Table: mean nearest-neighbour distance and density of crystals that contain silver

Entries: 10 crystals that contain silver. Columns: mean nearest-neighbour distance and density, as calculated with WC in ABINIT. Mean atomic mass comes from the formula alone, not from the calculations.

```
crystal            structure  mean nearest-neighbour distance (Å)  density (g/cm³)  mean atomic mass (u)
AgOsS3                   R3c                               2.3396             7.48                  78.9
AlAgS2                  P3m1                               2.4015             4.60                  49.7
Ag2S                   Pn-3m                               2.3130             5.40                  82.6
MgAg3             Cu3Au type                               2.8914             8.45                  87.0
Ag3Au             Cu3Au type                               2.8759            12.85                 130.1
MgAgF3      cubic perovskite                               2.1211             5.22                  37.8
Nb3Ag2TeS6              Amm2                               2.4719             5.92                  67.9
Ag2O                   Pn-3m                               2.0413             7.35                  77.2
AgPt               CsCl type                               2.7468            15.77                 151.5
Ag2Se                  Pn-3m                               2.4277             5.55                  98.2
```

Crystals with a higher mean atomic mass mostly have a higher density. Not every pair follows this. For Ag2Se the mean atomic mass is 98.2 u, for AgOsS3 it is 78.9 u, yet the density of Ag2Se, at 5.55 g/cm³, is lower than the 7.48 g/cm³ of AgOsS3. Ag2Se is less dense than AgOsS3 despite heavier atoms. The cause is the volume per atom, 29.4 Å³ for Ag2Se and 17.5 Å³ for AgOsS3, as density depends only on mass and volume per atom.